Films with (11-20) faces, band gap, electron affinity and mean nearest-neighbour distance

Below are 8 films with (11-20) faces with their band gap, electron affinity and mean nearest-neighbour distance. I computed every value in the unnamed plane-wave code at the PBE level.

```
crystal             crystal structure   film  band gap (eV)  electron affinity (eV)  mean nearest-neighbour distance (Å)
ZnSe(11-20)                  wurtzite  6.1 Å          2.236                     3.7                                 2.42
Cd2TeSe(11-20)                   P3m1  6.8 Å          1.655                     4.0                                 2.68
Cd3Hg2Se2S3(11-20)                R3m  4.3 Å          1.599                     4.1                                 2.51
Ga5AsP4(11-20)                    R3m  7.9 Å          1.244                     4.0                                 2.37
Hg3TeS2(11-20)                   P3m1  4.4 Å          1.240                     4.2                                 2.55
MgCd2O3(11-20)                   P3m1  5.2 Å          1.186                     4.2                                 2.02
MgGeN2(11-20)                    P3m1  6.5 Å          1.043                     4.0                                 1.86
GaBP2(11-20)                     P3m1  7.1 Å          0.945                     4.2                                 2.04
```

Crystals with a larger band gap mostly have a larger mean nearest-neighbour distance as well. This does not hold for ZnSe(11-20) and Hg3TeS2(11-20): ZnSe(11-20) has the larger band gap of the two, 2.236 eV against 1.240 eV, and still the smaller mean nearest-neighbour distance, 2.42 Å against 2.55 Å. In this table Cd2TeSe(11-20) reaches the largest mean nearest-neighbour distance, 2.68 Å, while MgGeN2(11-20) has the smallest mean nearest-neighbour distance, 1.86 Å.